For 16 crystals of space group P-4m2, the density and volume per atom were calculated in the unnamed plane-wave code at the PBE level and are listed in the table. Unlike the other columns, the mean atomic mass needs no calculation and follows from the formula.

```
crystal	mean atomic mass (u)	density (g/cm³)	volume per atom (Å³)
W4N	150	17.46	14.3
Cs3Au2As2	135	4.04	55.3
TaPt2Ge3	132	11.52	19.0
In2Sb3O	102	6.42	26.3
ZnSb2C	80	5.92	22.5
Ga3InAs4	78	5.15	25.1
AlGa5As6	69	4.82	23.7
GaIn3P4	67	4.47	25.0
Ga4SbP3	62	4.47	22.9
Zn2S	54	4.72	19.1
BaBCl3	51	2.09	40.5
AlGa3P4	45	3.58	20.9
InH2	39	4.33	14.9
Zr3SiO8	36	5.39	11.0
Al5P2	28	2.26	20.7
SiC3	16	3.30	8.1
```

W4N has the highest density, at 17.46 g/cm³. BaBCl3 has the lowest, at 2.09 g/cm³. Sorting by mean atomic mass roughly sorts by density too: a higher mean atomic mass mostly goes with a higher density. Cs3Au2As2 goes against this tendency. Its mean atomic mass is higher than that of Zr3SiO8 (135 u against 36 u), yet its density is lower (4.04 g/cm³ against 5.39 g/cm³). Cs3Au2As2 is less dense than Zr3SiO8 even though its atoms are heavier. They take up more room, with a volume per atom of 55.3 Å³ against 11.0 Å³. Since density is mean atomic mass divided by volume per atom, this accounts for the difference.